# The density and minimum direct gap of crystals of three elements

Each row of the table is one of 9 crystals of three elements, with its density and minimum direct gap as obtained from PBE calculations in the unnamed plane-wave code.

```
crystal          structure  density (g/cm³)  minimum direct gap (eV)
CdPbS2              I4/mcm              6.9                    0.170
BaZrO3    cubic perovskite              6.1                    3.404
InBiO2                P4mm              7.7                    0.329
SnPb4S5             I4/mmm              6.9                    0.167
GeSn3O8               P2/m              6.5                    0.644
KSn2Cl5             I4/mcm              3.2                    3.129
HfMoO5                I4mm              4.3                    1.012
Na3ScCl6            P2_1/c              2.2                    4.029
ZnSnF6                  Pm              4.5                    1.806
```

In this table, a higher density mostly goes along with a smaller minimum direct gap. This does not hold for BaZrO3 and HfMoO5. Although BaZrO3 has the higher density of the two (6.1 g/cm³ against 4.3 g/cm³), its minimum direct gap is larger, at 3.404 eV against 1.012 eV. At 4.029 eV, the minimum direct gap of Na3ScCl6 is the largest in this set, while SnPb4S5 has the smallest minimum direct gap, 0.167 eV.